Here we compare band gap and static permittivity for 15 crystals of space group P-6m2. The values come from calculations with PBEsol, run in Quantum ESPRESSO 7.5.

| crystal | band gap (eV) | static relative permittivity |
|---|---|---|
| Cs3BrCl2 | 4.484 | 6 |
| Na2Be3S4 | 2.329 | 7 |
| Mg2BrCl3 | 2.845 | 8 |
| KCaCO3F | 4.433 | 8 |
| Ca2BrCl3 | 4.039 | 9 |
| MgZnO2 | 1.211 | 12 |
| KSrCO3F | 4.212 | 13 |
| Ba3SeS2 | 2.003 | 14 |
| Al2CO | 1.782 | 15 |
| La2HSe2F | 1.630 | 16 |
| La2HS2F | 1.796 | 17 |
| Tl3IBr2 | 1.595 | 18 |
| BaSrO2 | 2.651 | 18 |
| LaMg2Te3F | 1.396 | 20 |
| Mg2ScSe3F | 1.501 | 23 |

Mg2ScSe3F has the highest static permittivity in the table, at 23. Cs3BrCl2 has the lowest static permittivity, at 6. In most cases, the band gap is smaller when the static permittivity is higher. This is a tendency, not a law. BaSrO2 goes against this. Its static permittivity is higher than that of MgZnO2, 18 against 12. Yet its band gap is larger: 2.651 eV against 1.211 eV. KSrCO3F and Na2Be3S4 also break the pattern. KSrCO3F has the higher static permittivity, 13 against 7. Yet its band gap is larger: 4.212 eV against 2.329 eV. Band gaps calculated with PBEsol are usually smaller than measured ones. These results say nothing about whether the crystals can all be made. Some are known only on paper.